Collected here are the refractive index, band gap and birefringence of 13 crystals that contain chlorine, as obtained from PBE calculations in VASP.

| crystal | structure | long-wavelength refractive index | band gap (eV) | birefringence, extraordinary less ordinary index |
|---|---|---|---|---|
| K2AgSbCl6 | Fm-3m | 2.062 | 1.307 | 0.0000 |
| Na2TiCl6 | Fm-3m | 1.873 | 1.996 | 0.0000 |
| TlCl | CsCl type | 2.250 | 2.198 | 0.0000 |
| CdHSCl | P6_3mc | 1.935 | 2.473 | -0.2660 |
| PbClF | P4/nmm | 2.127 | 3.463 | -0.1306 |
| ScClO | P4/nmm | 1.980 | 4.062 | -0.3600 |
| K2HfCl6 | Fm-3m | 1.666 | 4.101 | 0.0000 |
| LaLu3Cl4O4 | I4mm | 1.966 | 4.333 | -0.1817 |
| Li2ICl | P4/mmm | 1.869 | 4.633 | -0.0403 |
| Cs2Ca2BrCl5 | I4/mmm | 1.658 | 4.970 | 0.0066 |
| Na3LiCl4 | P-43m | 1.470 | 4.980 | 0.0000 |
| Cs2NaYCl6 | Fm-3m | 1.641 | 5.111 | 0.0000 |
| NaLiCl2 | R-3m | 1.641 | 5.449 | -0.0030 |

In most cases, a crystal with a higher refractive index has a smaller band gap. An exception to the tendency is found in PbClF and Na2TiCl6, where the refractive index is higher for PbClF (2.127 versus 1.873) while the band gap of PbClF is larger (3.463 eV versus 1.996 eV). Na2TiCl6 and Li2ICl have nearly the same refractive index, 1.873 and 1.869, but clearly different band gap, 1.996 eV and 4.633 eV.

Band gaps calculated with PBE are usually smaller than measured ones.